## Crystals that contain copper compared by elastic constant C33 and elastic constant C11

Here we turn to 9 crystals that contain copper. Their elastic constant C33 and elastic constant C11, as calculated with PET-OMat-S in UPET, are listed in the table that follows.

| crystal | structure | C33 (GPa) | C11 (GPa) |
|---|---|---|---|
| CoCu2Pt | P4mm | 193.56 | 290.9 |
| CoCu | P4/nmm | 204.91 | 276.6 |
| In2Ni3Cu3 | R-3m | 207.39 | 202.7 |
| Al3CoCu | I4mm | 124.95 | 173.8 |
| ZrInCuBi | P4/nmm | 108.24 | 131.7 |
| Mn3CuAg2 | P3m1 | 167.71 | 129.2 |
| CaCuGeSe3 | P-6 | 97.52 | 89.5 |
| CaCdCu4Sn2S8 | P-42m | 68.79 | 78.6 |
| ZnCuAgSiTe4 | I-4 | 63.75 | 62.8 |

In most cases, a crystal with a higher elastic constant C33 also has a higher elastic constant C11, though this should be read as a tendency rather than a strict rule. In2Ni3Cu3 is one case that doesn't fit. Its elastic constant C33 of 207.39 GPa is higher than the 193.56 GPa of CoCu2Pt. Its elastic constant C11 of 202.7 GPa is lower than the 290.9 GPa of CoCu2Pt.